Computed mean nearest-neighbour distance, density and effective electron mass for crystals of space group Amm2

The table below lists mean nearest-neighbour distance, density and effective electron mass for 9 crystals of space group Amm2, calculated with PBE in VASP 6.6.1.

```
crystal	mean nearest-neighbour distance (Å)	density (g/cm³)	electron mass (mₑ)
KScSn2O6	2.11	5.02	0.22
WMoO6	1.80	5.38	0.47
RbK5S6	2.68	2.03	0.53
CsLuTi2O6	1.99	6.11	1.37
Rb3KHg2O4	2.31	5.02	0.74
Ga3AlAs4	2.48	4.70	0.03
Mg3ZnTeS3	2.46	3.04	0.22
KLuTi2O6	1.99	5.54	1.89
KMg3ZnAsO3	2.12	3.12	0.13
```

Density and mean nearest-neighbour distance run against each other here: a higher density mostly comes with a smaller mean nearest-neighbour distance. CsLuTi2O6 and WMoO6 do not fit the tendency. The density of CsLuTi2O6 is higher (6.11 g/cm³ against 5.38 g/cm³), while its mean nearest-neighbour distance is larger (1.99 Å against 1.80 Å). The mean nearest-neighbour distance of RbK5S6 is the largest in the set (2.68 Å), and that of WMoO6 is the smallest (1.80 Å).